**Calculated band gaps of crystals of space group P-42m that contain oxygen**

The table lists the band gaps of 7 crystals of space group P-42m that contain oxygen, calculated with PBEsol in VASP. Before these calculations, the structures were relaxed with PBE, which is a different method. The mean atomic mass follows from the formula alone and does not come from the calculations. Calculated band gaps at the PBEsol level are usually smaller than measured band gaps.

| crystal | band gap (eV) | mean atomic mass (u) |
|---|---|---|
| CaMgZn2O4 | 1.7 | 32.39 |
| MgZn2CuO4 | 0.0 | 35.33 |
| MgZn2GeO4 | 1.0 | 36.46 |
| MgZn2CdO4 | 0.7 | 41.43 |
| MgZn2SnO4 | 0.7 | 42.22 |
| BaSr3Sn4O12 | 1.3 | 53.35 |
| Ba3SrSn4O12 | 0.9 | 58.32 |

Across the table, the band gap spans from 0.0 eV for MgZn2CuO4 up to 1.7 eV for CaMgZn2O4. We find no clear link between the band gap and the mean atomic mass in this set.